The table lists the surface energy, mean nearest-neighbour distance and minimum direct gap of 11 films with (010) faces that contain arsenic. All values were calculated with PBEsol in GPAW.

```
crystal           crystal structure    film  surface energy (J/m²)  mean nearest-neighbour distance (Å)  minimum direct gap (eV)
Al4SbAs2P(010)                   Cm  10.2 Å                  0.737                                2.425                      0.8
In6AsP5(010)                     Cm  18.8 Å                  0.704                                2.537                      0.8
GaAgAsBr(010)                    Cc  12.5 Å                  0.209                                2.473                      0.7
AlB3As2P2(010)                   Cm   8.5 Å                  1.028                                2.032                      0.4
AlGa2As3(010)                    Cm   6.0 Å                  0.805                                2.455                      0.5
CdAs(010)                      Pbca   3.9 Å                  0.443                                2.563                      1.0
Al4As3P(010)                     Cm   4.0 Å                  0.681                                2.358                      2.1
Al2In3SbAs4(010)                 Cm   6.4 Å                  0.641                                2.545                      0.6
Al2GaAs3(010)                  Imm2  12.1 Å                  0.833                                2.449                      1.5
Ga3InAs4(010)                    Cm   8.2 Å                  0.533                                2.463                      1.3
AlGa2Sb2As(010)                Imm2   4.2 Å                  0.514                                2.520                      1.1
```

A tendency is seen between mean nearest-neighbour distance and surface energy. Where the mean nearest-neighbour distance is larger, the surface energy is mostly lower. Against this tendency, the surface energy of In6AsP5(010) (0.704 J/m²) is higher than that of Ga3InAs4(010) (0.533 J/m²), although In6AsP5(010) has a larger mean nearest-neighbour distance (2.537 Å against 2.463 Å).

GaAgAsBr(010) and AlGa2As3(010) have nearly the same mean nearest-neighbour distance: 2.473 Å and 2.455 Å. Their surface energy differs clearly, 0.209 J/m² against 0.805 J/m². A mean surface energy of 0.748 J/m² is obtained for the 7 crystals that contain aluminium. The remaining crystals give 0.472 J/m².